## Maximum zone-centre phonon frequency without LO shift, mean nearest-neighbour distance and band gap across a set of crystals of space group R-3m that contain tellurium

For 10 crystals of space group R-3m that contain tellurium, we calculated the maximum zone-centre phonon frequency without LO shift, mean nearest-neighbour distance and band gap with r2SCAN in VASP 6.6.1, and the results are listed in the table.

```
crystal    max. phonon at Γ, no LO shift (cm⁻¹)  mean nearest-neighbour distance (Å)  band gap (eV)
Rh3Pb2Te2                                 241.2                                2.698           0.00
Sn2TeSe                                   128.2                                3.058           0.00
ScInTe2                                   236.0                                3.061           0.00
Pb2TeSe                                   123.9                                3.145           0.89
InSbTe2                                   123.8                                3.152           0.00
InBiTe2                                   104.3                                3.209           0.00
SnPbTe2                                   108.9                                3.211           0.60
TlBiTe2                                   110.7                                3.234           0.66
KBiTe2                                    130.0                                3.263           1.41
CsBiTe2                                   125.8                                3.345           1.32
```

You will see that band gap and mean nearest-neighbour distance tend to rise together: where the band gap is larger, the mean nearest-neighbour distance is mostly larger as well. A counterexample is Pb2TeSe, which has a larger band gap than InBiTe2 (0.89 eV against 0.00 eV) and still a mean nearest-neighbour distance that is smaller (3.145 Å against 3.209 Å). If we split the table, the 3 crystals that contain indium average 0.00 eV in band gap, and the rest average 0.70 eV.